For 10 point defects in crystals that contain zinc, we collect here the distance to the site's neighbours and change in volume per atom as obtained from PET-OMAD-S+D3(BJ) calculations carried out in UPET 0.3.1.

```
crystal         crystal structure                                          defect  mean distance to neighbours (Å)  change in volume (%)
ZnCd3S4                     P-43m                                          25% In                            2.470                 2.010
ZnCdSeS                       R3m                                        14.3% Br                            2.723                 1.983
ZnGeSb2                     I-42d                      Cd-doped, cell of 32 atoms                            2.709                 1.283
Zn2SeS                        R3m                      Mg-doped, cell of 28 atoms                            2.450                 1.139
ZnS                         I-4m2  6.25% P, −1% biaxial strain in the (001) plane                            2.257                 0.282
MgZn5Te3S3                   P3m1                       P-doped, cell of 36 atoms                            2.314                 0.100
Zn4Cd8Te4Se5S3                 P1                                        6.25% Au                            2.654                -1.055
ZnTe                     wurtzite                       P-doped, cell of 36 atoms                            2.289                -1.871
ZnSnO3                        R3c                      Al-doped, cell of 40 atoms                            1.950                -2.106
ZnIn2O4                    spinel                                          25% Ge                            1.996                -2.633
```

In terms of change in volume per atom, the table spans from ZnIn2O4 with 25% Ge, at -2.633 %, up to ZnCd3S4 with 25% In, at 2.010 %. A larger distance to the site's neighbours generally goes along with a larger change in volume per atom in this set. An example of an exception is provided by Cd-doped ZnGeSb2 and ZnCd3S4 with 25% In. The distance to the site's neighbours is larger for Cd-doped ZnGeSb2 (2.709 Å) than for ZnCd3S4 with 25% In (2.470 Å), but the change in volume per atom is smaller for Cd-doped ZnGeSb2, at 1.283 % against 2.010 %. The 6 crystals that contain sulfur have a mean change in volume per atom of 0.743 %, compared with -1.332 % for the rest. With distances to the site's neighbours of 2.314 Å and 2.289 Å, P-doped MgZn5Te3S3 and P-doped ZnTe are almost alike in this respect, but their changes in volume per atom, 0.100 % and -1.871 %, are clearly apart.